**Bulk modulus, Young's modulus, mean nearest-neighbour distance and formation energy of crystals that contain zirconium**

Calculated values of bulk modulus, Young's modulus, mean nearest-neighbour distance and formation energy are given below for 12 crystals that contain zirconium. All were obtained with SevenNet-0 using SevenNet.

\begin{tabular}{lrrrrr}
\hline
crystal & structure & bulk modulus (GPa) & Young's modulus (GPa) & mean nearest-neighbour distance (Å) & formation energy (eV/atom) \\
\hline
ZrVN2 & P-6m2 & 270.5 & 245 & 2.16 & -1.216 \\
Zr5Hf2N7 & R-3m & 266.4 & 264 & 2.28 & -1.732 \\
ZrHf3Mo2N6 & R3 & 246.5 & 254 & 2.22 & -1.099 \\
Zr3InN4 & Pm-3m & 245.3 & 235 & 2.31 & -1.118 \\
ZrSiO4 & I4\_1/amd & 202.5 & 236 & 1.73 & -3.119 \\
ZrSi3C4 & P3m1 & 199.2 & 172 & 1.92 & -0.168 \\
Zr3HfO8 & P2 & 152.5 & 164 & 2.06 & -3.410 \\
Ba2ZrHfSO5 & Imma & 140.2 & 187 & 2.30 & -3.049 \\
YZrPt2 & Amm2 & 120.0 & 61 & 2.85 & -1.124 \\
Zr3Nb3Hg2 & P321 & 111.4 & 70 & 2.78 & 0.041 \\
Zr3Ti3Al2Ni & Amm2 & 97.8 & 47 & 2.69 & -0.305 \\
MgZr3 & Pm-3n & 75.8 & 44 & 2.91 & 0.052 \\
\hline
\end{tabular}

Where the bulk modulus is higher, the Young's modulus is, as a rule, higher too. Against this trend, the Young's modulus of ZrVN2 (245 GPa) is lower than that of Zr5Hf2N7 (264 GPa), even though the bulk modulus of ZrVN2 (270.5 GPa) is higher than that of Zr5Hf2N7 (266.4 GPa). Among the crystals listed, ZrVN2 has the highest bulk modulus, at 270.5 GPa, and MgZr3 the lowest, at 75.8 GPa.